**A table of crystals of space group R3m with their Fermi velocity and density of states near the Fermi level**

Below are 6 crystals of space group R3m. Their Fermi velocity and density of states near the Fermi level come from RPBE calculations carried out in VASP. The structures used here had first been relaxed with PBE. The formula alone fixes the mean atomic mass, so this column is not a calculated result.

```
crystal  mean atomic mass (u)  mean Fermi velocity (×10⁵ m/s)  DOS within 0.2 eV of the Fermi level (states/eV per atom)
SiGe2Pb                  95.1                            6.00                                                      0.156
GeSn2C                   80.5                            4.45                                                      0.185
ZrHfCN                   73.9                            8.38                                                      0.246
ZrNbSiB                  55.8                            3.88                                                      0.372
ZrTiCS                   45.8                            2.98                                                      0.386
MoSiC2                   37.0                            3.01                                                      0.398
```

Of all entries, ZrHfCN has the highest Fermi velocity (8.38 ×10⁵ m/s) and ZrTiCS has the lowest (2.98 ×10⁵ m/s). Crystals with a higher Fermi velocity mostly have a higher mean atomic mass as well. ZrHfCN and SiGe2Pb go against this tendency: ZrHfCN has the higher Fermi velocity (8.38 ×10⁵ m/s against 6.00 ×10⁵ m/s), yet its mean atomic mass, 73.9 u, is lower than that of SiGe2Pb, 95.1 u.